**Net spin moment per atom, volume per atom and formation energy calculated for crystals of space group Amm2 that contain arsenic**

We report here the net spin moment per atom, volume per atom and formation energy of 8 crystals of space group Amm2 that contain arsenic, as calculated at the PBE level in VASP.

| crystal | net moment per atom (μB) | volume per atom (Å³) | formation energy (eV/atom) |
|---|---|---|---|
| Sr4Mn5As5 | 1.04 | 23.1 | -0.448 |
| La4Mn5As8 | 0.17 | 20.8 | -0.746 |
| Ba2Co4AsP3 | 0.15 | 18.4 | -0.798 |
| V5Pd9As7 | 0.33 | 15.7 | -0.328 |
| SrCa4Ni17As8 | 0.00 | 15.3 | -0.452 |
| Hf5Ni9As7 | 0.00 | 14.7 | -0.637 |
| Ni2Cu9As3 | 0.00 | 12.7 | 0.010 |
| Cr2NiAsC | 0.00 | 11.3 | -0.066 |

The mean net spin moment per atom is 0.00 μB for the 4 crystals that contain nickel and 0.42 μB for those that do not. Broadly speaking, the net spin moment per atom follows the volume per atom: where one is larger, the other is usually larger. La4Mn5As8 and V5Pd9As7 depart from this pattern: with 20.8 Å³ against 15.7 Å³, La4Mn5As8 has the larger volume per atom, yet its net spin moment per atom of 0.17 μB is smaller than the 0.33 μB found for V5Pd9As7.

The calculations say nothing about the synthesisability of these crystals, some of which have been proposed only on paper.